## Band gap and electron affinity of films with (110) faces

We ran PW91 calculations in GPAW for 9 films with (110) faces, and the table gives their band gap and electron affinity. The geometries were taken from an earlier relaxation with PBE.

```
crystal        crystal structure             film  band gap (eV)  electron affinity (eV)
Cs2PbCl6(110)              Fm-3m           15.3 Å           1.39                     6.0
Zn3SO2(110)               Cmc2_1           10.4 Å           1.68                     4.8
ZnSiP2(110)                I-42d           17.2 Å           0.93                     4.6
SiGeO4(110)               C222_1           10.2 Å           3.96                     4.4
GaN(110)             zinc blende            9.7 Å           1.52                     4.3
AlAs(110)            zinc blende            8.1 Å           1.18                     4.2
InSb(110)            zinc blende           18.8 Å           0.27                     4.1
AgGaS2(110)                I-42d            4.1 Å           2.42                     3.9
SiGe(110)            zinc blende  6.0 Å, H-capped           1.65                     3.0
```

In this table, the electron affinity and the band gap are not related in any clear way. For the electron affinity, the two ends of the table are SiGe(110) at 3.0 eV and Cs2PbCl6(110) at 6.0 eV.